### Crystals that contain antimony, calculated effective electron mass and mean nearest-neighbour distance

Below are effective electron mass and mean nearest-neighbour distance of 15 crystals that contain antimony, all computed with PBE in GPAW.

| crystal | structure | electron mass (mₑ) | mean nearest-neighbour distance (Å) |
|---|---|---|---|
| Sb2AsPO10 | C2 | 0.526 | 1.7245 |
| SbAsO5 | C2/c | 0.447 | 1.7870 |
| BiSbAs2O10 | P-1 | 0.643 | 1.7997 |
| SrTaSbO6 | F-43m | 0.369 | 2.0734 |
| TaPbSbO6 | F-43m | 0.355 | 2.0791 |
| AgSbF4 | R-3m | 0.764 | 2.3240 |
| Al2SbP | R3m | 0.150 | 2.4684 |
| Al2Ga2SbAs3 | Cm | 0.052 | 2.5105 |
| Al2SbAs | Pmm2 | 0.147 | 2.5478 |
| AgSbS2 | R3m | 0.172 | 2.5818 |
| InAlSb2 | P-4m2 | 0.027 | 2.7434 |
| BiSb3Te4Se2 | Pm | 0.129 | 2.9266 |
| Na3Li3Sb2 | P3m1 | 0.122 | 2.9434 |
| NaSbTeSe | R3m | 0.147 | 2.9930 |
| K2NaAu3Sb2 | R-3m | 0.279 | 3.0461 |

Of all entries, AgSbF4 has the largest effective electron mass (0.764 mₑ) and InAlSb2 the smallest (0.027 mₑ). As effective electron mass rises, mean nearest-neighbour distance mostly falls.

Compare K2NaAu3Sb2 with Al2Ga2SbAs3. With 0.279 mₑ, K2NaAu3Sb2 has the larger effective electron mass (against 0.052 mₑ), yet its mean nearest-neighbour distance of 3.0461 Å is larger than the 2.5105 Å of Al2Ga2SbAs3. The 5 entries that contain oxygen average 0.468 mₑ in effective electron mass, against 0.199 mₑ for all other entries.